**Outward shift of the neighbours and maximum shift of a host atom for point defects in crystals that contain silicon**

We calculated the outward shift of the neighbours and maximum shift of a host atom of 12 point defects in crystals that contain silicon with r2SCAN+D3(BJ)-ATM, using the unnamed code. The values are collected below.

| crystal | crystal structure | defect | mean outward shift of neighbours (Å) | max. shift of a host atom (Å) |
|---|---|---|---|---|
| Si2GeC | P3m1 | Si vacancy (next to 4 Ge), cell of 31 atoms | -0.4 | 0.38 |
| Zr2HfTiSi4O16 | C2 | O vacancy (site 3 of 8), cell of 23 atoms | -0.2 | 0.21 |
| ScInSiGeO7 | P1 | O vacancy (site 6 of 7), cell of 32 atoms | -0.1 | 0.60 |
| Si2Ge3SnN8 | Pm | N vacancy (site 4 of 8), cell of 27 atoms | -0.1 | 0.39 |
| TiReSi | P-62m | Si vacancy (6-fold site), cell of 26 atoms | -0.1 | 0.16 |
| Si2Ge2SnC | P3m1 | Si-on-Ge antisite (3-fold site), −2% biaxial strain in the (0001) plane, cell of 54 atoms | 0.0 | 0.03 |
| Zr2HfTiSi4 | Pm | Si vacancy (site 1 of 4), cell of 31 atoms | 0.0 | 0.11 |
| Si2GeN4 | Imma | N vacancy (next to 2 Ge and 2 Si), cell of 27 atoms | 0.0 | 0.14 |
| LaSi | Pnma | La vacancy, cell of 31 atoms | 0.0 | 0.10 |
| SiGe4SnN8 | I-4 | Ge vacancy, cell of 27 atoms | 0.1 | 0.24 |
| MgSiO3 | R3c | Si vacancy, cell of 39 atoms | 0.2 | 0.33 |
| Y2Si2O7 | C2/m | Y vacancy, cell of 32 atoms | 0.3 | 0.61 |

The maximum shift of a host atom and the outward shift of the neighbours show no clear relation in this table. Crystals that contain oxygen (4 of them) average 0.44 Å in maximum shift of a host atom, compared with 0.19 Å for the remaining entries. The largest maximum shift of a host atom in the table belongs to the Y vacancy in Y2Si2O7 (0.61 Å), the smallest to the Si-on-Ge antisite in Si2Ge2SnC (0.03 Å).